### Exercise on crystals that contain germanium: volume per atom, longitudinal speed of sound and shear modulus

Using UPET 0.3.1 at the PET-OMAD-S level, we computed the volume per atom, longitudinal speed of sound and shear modulus of 19 crystals that contain germanium. The table collects these results.

```
crystal            volume per atom (Å³)  longitudinal speed of sound (km/s)  shear modulus (GPa)
W2Si3Ge (Amm2)                   13.760                               6.331                  161
La2CdGe (Amm2)                   28.278                               3.323                   17
Pt8Si3Ge (P4/mmm)                15.552                               4.295                   53
Si14GeC (P-42m)                  18.653                               8.019                   56
IrMoGe2 (P2_1)                   14.800                               4.811                   74
Ge11C (Cm)                       20.711                               4.868                   42
Ge3PbO8 (Immm)                   10.584                               6.357                   77
Ge2TeSe (Pm)                     24.655                               3.544                   24
Ge5C3 (P-43m)                    14.320                               6.553                   87
Ta2SiGe (Pmm2)                   16.054                               4.505                   50
Si2Ge4SnPb (I-4)                 25.129                               4.171                   28
ZnGeAs2 (I-42d)                  22.433                               4.636                   37
Ge5C (I-4m2)                     18.690                               5.183                   47
Si13Ge (R3)                      20.200                               7.709                   50
W2SiGeO8 (Pmmm)                  10.042                               7.195                  130
Ge4Te2SeS (C2/m)                 22.916                               4.130                   32
GeO2 (Pa-3)                       8.709                               8.322                  151
TaSiGe (P4/nmm)                  15.839                               5.341                   91
Si9GeC2 (Cm)                     16.400                               8.065                   63
```

In most cases, the crystal with the larger volume per atom has the lower shear modulus. Compare W2Si3Ge with W2SiGeO8. Although W2Si3Ge has the larger volume per atom of the two (13.760 Å³ against 10.042 Å³), its shear modulus of 161 GPa is higher than the 130 GPa of W2SiGeO8. Split the table into the 3 crystals that contain oxygen and the rest. The mean volume per atom is 9.778 Å³ in the first group and 19.274 Å³ in the second. No crystal in the table exceeds La2CdGe in volume per atom (28.278 Å³), and none falls below GeO2 (8.709 Å³).